### Computed work function and density of states near the Fermi level of selected films with (110) faces

Listed are 10 films with (110) faces together with their work function and density of states near the Fermi level. The values were calculated in GPAW with r2SCAN. The crystal structures had been relaxed with PBEsol before these calculations were performed.

| crystal | crystal structure | film | work function (eV) | DOS within 0.2 eV of the Fermi level (states/eV per atom) |
|---|---|---|---|---|
| Au(110) | bcc | 9.2 Å | 5.13 | 0.29 |
| AlCu(110) | P4/mmm | 11.8 Å | 4.52 | 0.32 |
| Ga4Pt(110) | Ccce | 10.1 Å | 4.18 | 0.32 |
| WSi2(110) | I4/mmm | 13.6 Å | 4.25 | 0.39 |
| In6CuAg(110) | C2/m | 7.8 Å | 4.14 | 0.40 |
| NbC(110) | – | 13 Å, Nb at the surface | 3.81 | 0.41 |
| Al(110) | fcc | 9.9 Å | 4.01 | 0.48 |
| In4Cu(110) | Ccce | 5.4 Å | 4.19 | 0.49 |
| CoSi2(110) | fluorite | 9.4 Å | 4.97 | 0.51 |
| Mo(110) | bcc | 8.9 Å | 4.65 | 0.86 |

No consistent relation between the density of states near the Fermi level and the work function can be seen in these data.